### Computed formation energy, volume per atom and degree of spin polarisation near the Fermi level for a set of crystals that contain iron

We compute the formation energy, volume per atom and degree of spin polarisation near the Fermi level of 15 crystals that contain iron with LDA, using the unnamed code, and collect the results in the table below.

| crystal | structure | formation energy (eV/atom) | volume per atom (Å³) | degree of spin polarisation (%) |
|---|---|---|---|---|
| BaLaFe2O6 | Fm-3m | −2.543 | 11.0 | 52 |
| Li2FeNiO4 | I-4m2 | −1.707 | 7.7 | 58 |
| GaFe2BiO6 | R3 | −1.558 | 10.3 | 92 |
| Al3Fe5 | Cmmm | −0.341 | 10.8 | 32 |
| AlFe2Mo | Heusler | −0.279 | 11.8 | 69 |
| FeNiPt2Si2 | R-3m | −0.263 | 14.1 | 40 |
| YFe2CoH6 | Amm2 | −0.230 | 7.0 | 53 |
| FeNiPt2 | P4/mmm | −0.151 | 12.8 | 52 |
| Fe2NiPt | Cmmm | −0.074 | 11.8 | 24 |
| Fe5Co4Pt | P4/mmm | 0.003 | 11.1 | 55 |
| Fe5Co4Ni | P4/mmm | 0.048 | 10.6 | 72 |
| FeCo5Pd2 | P3m1 | 0.095 | 11.3 | 41 |
| Mn4FeCo3 | P4/mmm | 0.118 | 10.6 | 72 |
| Mn2FeCo | Pmmm | 0.136 | 10.4 | 25 |
| FePd | CsCl type | 0.174 | 13.0 | 85 |

The entries do not reveal a consistent dependence of the degree of spin polarisation near the Fermi level on the volume per atom. The degree of spin polarisation near the Fermi level ranges from 24 % for Fe2NiPt to 92 % for GaFe2BiO6.